The maximum zone-centre phonon frequency without LO shift, mean nearest-neighbour distance and minimum optical phonon frequency shown here for 14 crystals of four elements were obtained by calculation, with LDA as the method and CP2K 2026.2 as the program.

```
crystal,structure,"max. phonon at Γ, no LO shift (cm⁻¹)",mean nearest-neighbour distance (Å),min. optical phonon at Γ (cm⁻¹)
Sc2AlInN4,P2/m,697,2.1589,151
AlB2AsP2,I-4m2,707,2.0658,149
Al3BAs2P2,Pmm2,612,2.2694,75
Al2TlPC,P4mm,629,2.2059,70
AlGa2SbP2,Imm2,414,2.4080,69
ScAsTe2Se,R3m,259,2.7592,51
Si3Ge6SnPb2,P31m,354,2.4718,46
CuHgTeS,P3m1,324,2.3557,36
GaIn2BiP2,P3m1,346,2.4924,36
GeBi2Te2Se2,R-3m,167,2.8887,30
GeSnBi2Te5,R3m,170,2.9886,27
CdSnTeSe,P4/mmm,119,2.9472,-37
Ti2As3P2Cl3,Cm,488,2.2915,-46
Rb2Ge2Br3Cl3,P-4m2,214,2.8089,-109
```

On the whole, crystals with a higher maximum zone-centre phonon frequency without LO shift have a smaller mean nearest-neighbour distance, though there are exceptions. Si3Ge6SnPb2 does not fit this tendency: its maximum zone-centre phonon frequency without LO shift is higher than that of CuHgTeS (354 cm⁻¹ against 324 cm⁻¹), yet its mean nearest-neighbour distance is larger (2.4718 Å against 2.3557 Å). No crystal in the table exceeds GeSnBi2Te5 in mean nearest-neighbour distance, which reaches 2.9886 Å there, and none falls below AlB2AsP2, at 2.0658 Å.

Any negative frequency listed below represents an imaginary one. So wherever such a value appears, the structure is not stable in the form considered.